### Minimum direct gap and ionisation energy for a set of films with (110) faces

For 9 films with (110) faces, the minimum direct gap and ionisation energy were calculated with PBE0@PBE using GPAW. The results are collected in the following table. Prior to these calculations, all structures had been relaxed using LDA.

| crystal | crystal structure | film | minimum direct gap (eV) | ionisation energy (eV) |
|---|---|---|---|---|
| InP(110) | zinc blende | 12.4 Å | 2.49 | 5.913 |
| InSb(110) | – | 11 Å, Sb at the surface | 1.86 | 5.131 |
| CsRb2Cl3(110) | – | 8 Å, Rb at the surface | 6.27 | 7.015 |
| CaF2(110) | fluorite | 15.1 Å | 8.38 | 8.865 |
| In5Bi2Sb3(110) | – | 11 Å, Bi at the surface | 1.68 | 4.760 |
| SiC(110) | zinc blende | 4.6 Å, H-capped | 4.55 | 6.256 |
| SiS2(110) | I-42d | 9.5 Å | 4.18 | 7.765 |
| Si4SeO7(110) | – | 12 Å, Se at the surface | 4.59 | 7.764 |
| GaSb(110) | zinc blende | 4.3 Å | 2.61 | 5.456 |

Crystals with a larger minimum direct gap tend to have a higher ionisation energy as well. The tendency does not hold for CsRb2Cl3(110) and SiS2(110). Although the minimum direct gap of CsRb2Cl3(110) is larger (6.27 eV, compared with 4.18 eV), its ionisation energy of 7.015 eV is lower than the 7.765 eV of SiS2(110). The 3 crystals that contain indium have a mean minimum direct gap of 2.01 eV, the remaining ones a mean of 5.10 eV. The largest minimum direct gap in the table belongs to CaF2(110), at 8.38 eV. The smallest belongs to In5Bi2Sb3(110), at 1.68 eV.